# A table of density of states near the Fermi level and Fermi velocity for crystals that contain titanium

Take 7 crystals that contain titanium. Their density of states near the Fermi level and Fermi velocity were worked out with PBEsol in FLEUR, and that is what the table shows. The starting point is a set of structures relaxed with LDA, a different method from the one behind these results. Keep in mind that the mean atomic mass is fixed by the formula and isn't calculated.

| crystal | mean atomic mass (u) | DOS within 0.2 eV of the Fermi level (states/eV per atom) | mean Fermi velocity (×10⁵ m/s) |
|---|---|---|---|
| ZrTiN2 (R-3m) | 42 | 0.4 | 7.0 |
| TiNbSi2 (Pmmm) | 49 | 0.6 | 4.6 |
| HfTiGe2 (Amm2) | 93 | 0.4 | 4.0 |
| Ti2Ag (I4/mmm) | 68 | 0.8 | 3.2 |
| TiTaN2 (P4/mmm) | 64 | 0.4 | 9.0 |
| NaTiSeS (Pmm2) | 45 | 0.7 | 1.4 |
| ZrTiGe2 (Amm2) | 71 | 0.4 | 3.6 |

On the whole, the higher the Fermi velocity, the lower the density of states near the Fermi level, as a rule rather than without fail. The tendency does not hold for every pair. TiNbSi2 has the higher Fermi velocity (4.6 ×10⁵ m/s against 3.6 ×10⁵ m/s for ZrTiGe2), yet its density of states near the Fermi level of 0.6 states/eV per atom is higher than that of ZrTiGe2, at 0.4 states/eV per atom. TiTaN2 comes out with the highest Fermi velocity in the table, 9.0 ×10⁵ m/s, while NaTiSeS has the lowest, 1.4 ×10⁵ m/s.